# Films that contain caesium and their ionisation energy, electron affinity and minimum direct gap

The numbers below are calculated, not measured. They give ionisation energy, electron affinity and minimum direct gap for 9 films that contain caesium, from PBEsol runs in Quantum ESPRESSO 7.5.

```
crystal,crystal structure,film,ionisation energy (eV),electron affinity (eV),minimum direct gap (eV)
CsHF2(100),I4/mcm,9.2 Å,7.48,1.124,6.353
CsF(110),rock salt,8.4 Å,5.22,0.741,4.482
CsCl(110),rock salt,12.2 Å,5.52,1.245,4.273
Cs2SnCl6(111),Fm-3m,11.9 Å,6.85,4.078,2.769
CsKH2(001),–,"11 Å, Cs at the surface",2.05,0.628,2.339
CsReN2F2(001),C2/c,9.2 Å,5.25,3.624,1.629
Cs2CuAgCl4(001),–,"11 Å, Cu at the surface",4.16,2.585,1.578
Cs4CuRhC4(11-20),P-3m1,5.6 Å,1.39,0.765,0.631
CsRb3CuIrC4(11-20),P3m1,5.5 Å,1.17,0.728,0.444
```

There is a rough trend. A higher ionisation energy mostly comes with a larger minimum direct gap. The trend breaks for Cs2SnCl6(111) and CsF(110). Their ionisation energies are 6.85 eV and 5.22 eV, their minimum direct gaps 2.769 eV and 4.482 eV. So Cs2SnCl6(111) has the higher ionisation energy but a smaller minimum direct gap. I split the table. The 3 crystals that contain copper average 2.24 eV in ionisation energy. The remaining ones average 5.39 eV. Compare CsF(110) and CsReN2F2(001). Their ionisation energies are close, 5.22 eV and 5.25 eV. Their minimum direct gaps, 4.482 eV and 1.629 eV, are clearly apart.